We calculated the electron affinity and ionisation energy of 10 films with (110) faces with r2SCAN, using VASP. The results are collected in the table. Structural relaxation was done beforehand, with PBEsol.

| crystal | crystal structure | film | electron affinity (eV) | ionisation energy (eV) |
|---|---|---|---|---|
| SiC(110) | zinc blende | 6.2 Å, H-capped | 2.515 | 5.368 |
| PbS(110) | rock salt | 18.8 Å | 3.967 | 4.251 |
| MgSiN2(110) | – | 10 Å, Mg at the surface | 2.395 | 5.536 |
| Al5B2N7(110) | – | 11 Å, B at the surface | 4.974 | 6.713 |
| SrO(110) | rock salt | 7.2 Å | 0.971 | 3.287 |
| AgGaS2(110) | I-42d | 12.0 Å | 4.136 | 6.185 |
| LaSb(110) | rock salt | 9.1 Å | 3.506 | 3.597 |
| PdF4(110) | I4_1md | 9.3 Å | 8.876 | 8.991 |
| NaAgO(110) | half-Heusler | 9.9 Å | 3.290 | 3.345 |
| Al2AsN(110) | – | 8 Å, N at the surface | 4.770 | 4.868 |

The ionisation energy ranges from 3.287 eV for SrO(110) to 8.991 eV for PdF4(110). On the whole, a larger electron affinity goes together with a higher ionisation energy in this table.

One exception is PbS(110). Its electron affinity is larger than that of MgSiN2(110) (3.967 eV against 2.395 eV), and still its ionisation energy, at 4.251 eV, is lower than that of MgSiN2(110), at 5.536 eV. Likewise, LaSb(110) does not follow the tendency when set beside SiC(110). Although LaSb(110) has a larger electron affinity than SiC(110) (3.506 eV and 2.515 eV), its ionisation energy is lower, at 3.597 eV against 5.368 eV for SiC(110).